Values of electron–phonon coupling constant, c-axis phonon-limited resistivity at 300 K, formation energy and product of resistivity and mean free path in crystals of three elements

Calculations with r2SCAN, run in the unnamed code, provide the electron–phonon coupling constant, c-axis phonon-limited resistivity at 300 K, formation energy and product of resistivity and mean free path of the 6 crystals of three elements below.

| crystal | structure | electron–phonon coupling λ | c-axis phonon-limited resistivity at 300 K (μΩ cm) | formation energy (eV/atom) | resistivity × mean free path (×10⁻¹⁶ Ω m²) |
|---|---|---|---|---|---|
| HfTaN2 | P-6m2 | 0.6 | 18.1 | -1.53 | 13.456 |
| Zr3C2N | P-3m1 | 0.3 | 18.0 | -1.41 | 16.274 |
| NbNi2Rh | P4/mmm | 0.1 | 9.6 | -0.37 | 34.144 |
| AlGaNi2 | P4/mmm | 0.4 | 8.4 | -0.52 | 7.304 |
| InCuPd2 | P4/mmm | 0.2 | 5.6 | -0.43 | 17.129 |
| InNi3Sn2 | P6/mmm | 0.1 | 3.9 | -0.24 | 16.984 |

The formation energy and the electron–phonon coupling constant mostly run in opposite directions: a higher formation energy usually comes with a smaller electron–phonon coupling constant. Compared with Zr3C2N, AlGaNi2 has a higher formation energy (-0.52 eV/atom against -1.41 eV/atom) and still an electron–phonon coupling constant that is larger (0.4 against 0.3). InNi3Sn2 shows the highest formation energy in the table, at -0.24 eV/atom, while HfTaN2 shows the lowest formation energy, at -1.53 eV/atom.